**Calculated density, mean nearest-neighbour distance and minimum direct gap of crystals of four elements**

Below are the density, mean nearest-neighbour distance and minimum direct gap of 10 crystals of four elements. None of these numbers comes from experiment. They were all calculated in Quantum ESPRESSO at the PBEsol level.

```
crystal,structure,density (g/cm³),mean nearest-neighbour distance (Å),minimum direct gap (eV)
Cs2KAlI6,Fm-3m,4.2,3.10,1.79
MgCd2SeS2,Imm2,4.3,2.49,1.45
Al4SbAs2P,P-42m,3.6,2.45,0.53
Zn4CdSe3S2,I-4m2,5.1,2.40,1.18
Y4Sc3GaN8,P2/m,5.6,2.27,0.17
SrHf2PbO6,Fm-3m,8.9,2.23,3.16
Cs4AuRhC4,P-3m1,5.1,2.22,0.88
BaCaZr2O6,Pmm2,5.3,2.15,3.53
NaLaZr2O6,Cm,5.3,2.12,3.66
HfSi2SnO8,I-4m2,6.2,1.71,2.86
```

Now compare mean nearest-neighbour distance and density. Crystals with a larger mean nearest-neighbour distance mostly have a lower density. This is a tendency, not a strict rule. The trend does not hold for every pair. Compare SrHf2PbO6 with NaLaZr2O6. The mean nearest-neighbour distance of SrHf2PbO6 is 2.23 Å, that of NaLaZr2O6 is 2.12 Å. But the density of SrHf2PbO6 is higher, at 8.9 g/cm³ against 5.3 g/cm³.

Y4Sc3GaN8 and Cs4AuRhC4 likewise go against the tendency. With 2.27 Å, Y4Sc3GaN8 has a larger mean nearest-neighbour distance than Cs4AuRhC4, which has 2.22 Å. But the density of Y4Sc3GaN8 is higher: 5.6 g/cm³, compared with 5.1 g/cm³ for Cs4AuRhC4. Compare Y4Sc3GaN8 and SrHf2PbO6. Their mean nearest-neighbour distance is nearly the same: 2.27 Å and 2.23 Å. Their density is clearly not: 5.6 g/cm³ and 8.9 g/cm³. In this table, 4 crystals contain oxygen. Their mean density is 6.4 g/cm³. The remaining crystals average 4.6 g/cm³. Start with the extremes. SrHf2PbO6 has the highest density in the table, at 8.9 g/cm³. Al4SbAs2P has the lowest, at 3.6 g/cm³.